**Fermi velocity and density of states near the Fermi level of crystals of space group P4/mmm**

We calculated the Fermi velocity and density of states near the Fermi level of 19 crystals of space group P4/mmm. The method was LDA, and the program was SIESTA. The structures used here come from an earlier relaxation with PBEsol. The calculations do not give the mean atomic mass. We obtain it from the formula.

| crystal | mean Fermi velocity (×10⁵ m/s) | DOS within 0.2 eV of the Fermi level (states/eV per atom) | mean atomic mass (u) |
|---|---|---|---|
| PdPt | 3.39 | 1.81 | 150.75 |
| NbAlIr2 | 6.66 | 0.46 | 126.08 |
| TaNbRu2 | 4.14 | 0.84 | 119.00 |
| Ga2NiPt | 6.31 | 0.44 | 98.30 |
| MnZn2Au | 5.35 | 0.46 | 95.67 |
| Co2NiIr | 2.82 | 1.42 | 92.19 |
| CoAg | 2.60 | 1.37 | 83.40 |
| GaCuSe2 | 7.66 | 0.39 | 72.80 |
| Ti2CuRh | 2.05 | 1.17 | 65.55 |
| HfVN2 | 4.39 | 0.73 | 64.36 |
| HfTiC2 | 5.26 | 0.15 | 62.59 |
| NbAlCo2 | 3.91 | 0.72 | 59.44 |
| Mn2CoNi | 2.44 | 1.00 | 56.88 |
| Al2NiRu | 5.37 | 0.35 | 53.43 |
| Zr2CN | 8.02 | 0.25 | 52.12 |
| AlFe2Co | 2.31 | 0.98 | 49.40 |
| Al2CoCu | 4.41 | 0.50 | 44.11 |
| VMoN2 | 3.98 | 0.80 | 43.73 |
| ZrVN2 | 4.32 | 0.75 | 42.55 |

The Fermi velocity and the density of states near the Fermi level tend to move in opposite ways. A higher Fermi velocity usually comes with a lower density of states near the Fermi level. Compare PdPt and AlFe2Co: Fermi velocity 3.39 ×10⁵ m/s and 2.31 ×10⁵ m/s, density of states near the Fermi level 1.81 states/eV per atom and 0.98 states/eV per atom. Here the crystal with the higher Fermi velocity has the higher density of states near the Fermi level, against the trend.